### Crystals of three elements compared by density of states near the Fermi level and Fermi velocity

Values of density of states near the Fermi level and Fermi velocity were computed with RPBE in GPAW 26.7.0 for 17 crystals of three elements. They are listed below. All structures used here had previously been relaxed with PBEsol. The mean atomic mass depends only on the formula and is therefore not a calculated result.

| crystal | structure | DOS within 0.2 eV of the Fermi level (states/eV per atom) | mean Fermi velocity (×10⁵ m/s) | mean atomic mass (u) |
|---|---|---|---|---|
| Au2BrCl | Amm2 | 0.2 | 3.49 | 127 |
| CdSnSb2 | R3m | 0.2 | 4.50 | 119 |
| CdSnTe2 | R-3m | 0.2 | 6.10 | 122 |
| AuBiSe2 | P3m1 | 0.3 | 4.48 | 141 |
| AuBiS2 | P3m1 | 0.3 | 5.31 | 118 |
| HfTiGe2 | P4/mmm | 0.3 | 3.66 | 93 |
| AuSbS2 | R-3m | 0.3 | 6.95 | 96 |
| HfWN2 | P-6m2 | 0.3 | 2.75 | 98 |
| TiWC | P3m1 | 0.3 | 2.21 | 81 |
| Cu2AsBr | P3m1 | 0.3 | 5.34 | 70 |
| Zr2NO | R-3m | 0.4 | 7.13 | 53 |
| GaAuSn | I4mm | 0.4 | 10.84 | 128 |
| Pt2IN | P-4m2 | 0.5 | 2.42 | 133 |
| PtIrW2 | Pmm2 | 0.5 | 5.48 | 189 |
| HfTiSi2 | Pmmm | 0.5 | 4.55 | 71 |
| ZnCo2Sn | P4/mmm | 0.6 | 3.03 | 75 |
| BaPtSn | P-6m2 | 0.8 | 4.24 | 150 |

Of all crystals in the table, GaAuSn has the highest Fermi velocity, at 10.84 ×10⁵ m/s. TiWC has the lowest, at 2.21 ×10⁵ m/s. The values show no clear connection between density of states near the Fermi level and Fermi velocity.